**Films with (111) faces: mean nearest-neighbour distance, work function and density of states near the Fermi level**

I calculated the mean nearest-neighbour distance, work function and density of states near the Fermi level of 11 films with (111) faces with PBE in VASP 6.6.1, and the table below lists the results.

| crystal | crystal structure | film | mean nearest-neighbour distance (Å) | work function (eV) | DOS within 0.2 eV of the Fermi level (states/eV per atom) |
|---|---|---|---|---|---|
| Pt(111) | – | 12 Å, Pt at the surface | 2.79 | 5.698 | 2.08 |
| ZrIr3(111) | Cu3Au type | 6.9 Å | 2.75 | 4.821 | 1.20 |
| LiPd3(111) | Cu3Au type | 6.7 Å | 2.72 | 4.622 | 1.14 |
| Mo(111) | bcc | 6.3 Å | 2.62 | 3.914 | 1.10 |
| GaNi3(111) | Cu3Au type | 6.2 Å | 2.49 | 4.791 | 1.08 |
| Ir(111) | fcc | 8.9 Å | 2.70 | 5.489 | 1.07 |
| MgCd3(111) | Cu3Au type | 7.7 Å | 3.15 | 3.931 | 0.53 |
| Al(111) | fcc | 9.3 Å | 2.85 | 4.029 | 0.49 |
| Li2Zn3Cu(111) | – | 11 Å, Cu at the surface | 2.50 | 4.288 | 0.38 |
| NiSi2(111) | fluorite | 15.7 Å | 2.34 | 4.603 | 0.33 |
| Ag(111) | fcc | 21.5 Å | 2.92 | 4.425 | 0.29 |

There is no clear trend linking the mean nearest-neighbour distance to the work function across these rows. The mean nearest-neighbour distance runs from 2.34 Å for NiSi2(111) up to 3.15 Å for MgCd3(111).